# Effective hole mass, mean nearest-neighbour distance and minimum direct gap across crystals of 5 elements

For 6 crystals of 5 elements, the table gives the effective hole mass, mean nearest-neighbour distance and minimum direct gap as calculated with PBE in CP2K 2026.2.

```
crystal         structure  hole mass (mₑ)  mean nearest-neighbour distance (Å)  minimum direct gap (eV)
KLiTaNbO6              R3           1.727                               2.0042                    2.711
Al2GaIn3As3P3          Cm           0.133                               2.4582                    0.729
ZrHfTiSiO8          I-4m2           3.869                               1.7921                    3.612
Ba2SrZr2Nb2O12       R-3m           1.403                               2.1738                    2.035
CaTi2PbSeO5          Amm2           0.585                               2.0488                    1.192
Na2ZrAlBO6            R3m           1.823                               1.7867                    2.974
```

- A larger minimum direct gap tends to go with a smaller mean nearest-neighbour distance.
- ZrHfTiSiO8 and Na2ZrAlBO6 are an exception. With 3.612 eV against 2.974 eV, ZrHfTiSiO8 has the larger minimum direct gap, yet its mean nearest-neighbour distance of 1.7921 Å is larger than the 1.7867 Å of Na2ZrAlBO6.
- Al2GaIn3As3P3 has the largest mean nearest-neighbour distance in the table, 2.4582 Å, and Na2ZrAlBO6 the smallest mean nearest-neighbour distance, 1.7867 Å.